# Computed effective electron mass, effective hole mass and band gap for crystals of space group Pmn2_1

This table collects the effective electron mass, effective hole mass and band gap of 6 crystals of space group Pmn2_1. Each value was calculated in CP2K with rev-vdW-DF2.

\begin{tabular}{lrrr}
\hline
crystal & electron mass (mₑ) & hole mass (mₑ) & band gap (eV) \\
\hline
SrSiS2F2 & 0.55 & 2.73 & 2.16 \\
GeSnSe2 & 0.25 & 0.24 & 0.50 \\
Ge2SeS & 0.29 & 0.32 & 0.88 \\
Bi2Se2IBr & 0.29 & 0.87 & 1.31 \\
SiSnS2F2 & 0.92 & 1.18 & 1.17 \\
Zn3WN4 & 0.82 & 1.41 & 2.44 \\
\hline
\end{tabular}

For most pairs of crystals, the one with the larger effective hole mass also has the larger band gap. The comparison of SrSiS2F2 with Zn3WN4 departs from the trend: the effective hole mass is 2.73 mₑ for SrSiS2F2 and 1.41 mₑ for Zn3WN4, but the band gap is 2.16 eV and 2.44 eV, so SrSiS2F2 has the smaller value.